# Results for crystals that contain ruthenium, volume per atom and density

Below are the volume per atom and density for 14 crystals that contain ruthenium, calculated with PBE as implemented in CP2K 2026.2. The mean atomic mass given in the table is derived from the formula alone.

| crystal | structure | volume per atom (Å³) | density (g/cm³) | mean atomic mass (u) |
|---|---|---|---|---|
| Ti4NbRuC3N3 | Pm | 10.170 | 6.3 | 39 |
| HfRu2N3 | P-3m1 | 10.361 | 11.3 | 70 |
| Hf4RuN5 | I4/mmm | 11.315 | 13.0 | 89 |
| La2AlRuO6 | R-3 | 11.999 | 6.9 | 50 |
| ScRu2BiO6 | P4/mmm | 12.278 | 7.5 | 55 |
| NiRuSiGe | P2_1 | 13.133 | 8.2 | 65 |
| Ru2SiGe | P2_1 | 14.111 | 8.9 | 76 |
| CoPtRuSi6 | Cmcm | 14.773 | 6.5 | 58 |
| Al2Ru | CdI2 type | 15.043 | 5.7 | 52 |
| NiPd2RuGe4 | Pm | 15.682 | 8.8 | 83 |
| RuGe | NiAs type | 15.937 | 9.0 | 87 |
| LaRu3Si2 | P6/mmm | 16.982 | 8.1 | 83 |
| Ag3Ru | Cu3Au type | 16.998 | 10.4 | 106 |
| TaRuS4 | P2_1/c | 17.049 | 6.7 | 68 |

On the whole, a higher mean atomic mass goes along with a higher density in this set. This does not hold for NiPd2RuGe4 and HfRu2N3: the mean atomic mass of NiPd2RuGe4 is higher (83 u compared with 70 u), but its density is lower, 8.8 g/cm³ against 11.3 g/cm³. Compared with HfRu2N3, the crystal NiPd2RuGe4 has heavier atoms, yet it is less dense. This comes down to volume: NiPd2RuGe4 has 15.682 Å³ per atom and HfRu2N3 has 10.361 Å³, and because density is mean atomic mass divided by volume per atom, the larger volume more than makes up for the heavier atoms. Of all the entries, Hf4RuN5 shows the highest density (13.0 g/cm³) and Al2Ru the lowest (5.7 g/cm³). Taking only the 3 crystals that contain nitrogen, the average density is 10.2 g/cm³, compared with 7.9 g/cm³ for those that do not.

Calculations like these do not tell us whether all of these crystals can actually be made, and some of them exist only on paper.